# Outward shift of the neighbours, maximum shift of a host atom and maximum atomic spin moment computed for point defects in crystals that contain manganese

We used Quantum ESPRESSO with PBEsol to calculate the outward shift of the neighbours, maximum shift of a host atom and maximum atomic spin moment of 8 point defects in crystals that contain manganese, and the table summarizes what came out.

```
crystal,crystal structure,defect,mean outward shift of neighbours (Å),max. shift of a host atom (Å),max. spin moment of an atom (μB)
MnAu,CsCl type,"Mn vacancy, cell of 31 atoms",-0.1,0.108,3.9
MnZn,CsCl type,"Zn vacancy, cell of 31 atoms",-0.1,0.093,2.9
MnFeCo3Ni3,R-3m,"Co-on-Fe antisite, cell of 32 atoms",0.0,0.018,2.8
MgMn4O8,R-3m,"Mn vacancy (site 2 of 2), cell of 25 atoms",0.1,0.113,2.2
MnO2,rutile,"Mn vacancy, cell of 23 atoms",0.1,0.178,1.9
KMnO2,Pnma,"K vacancy, cell of 31 atoms",0.2,1.442,3.0
Mn2ZnO4,I4_1/amd,"Zn vacancy, cell of 27 atoms",0.3,0.486,3.1
MnCO3,R-3c,"C vacancy, cell of 39 atoms",0.4,0.474,3.7
```

For the 5 crystals that contain oxygen, the mean outward shift of the neighbours comes to 0.2 Å, and for the rest it comes to -0.1 Å. As a rule, though not in every case, the crystals with a larger maximum shift of a host atom are also those with a larger outward shift of the neighbours. The K vacancy in KMnO2 and the C vacancy in MnCO3 go against this tendency: with a maximum shift of a host atom of 1.442 Å, the K vacancy in KMnO2 exceeds the C vacancy in MnCO3 (0.474 Å) in this respect, yet its outward shift of the neighbours, 0.2 Å, is smaller than that of the C vacancy in MnCO3, 0.4 Å.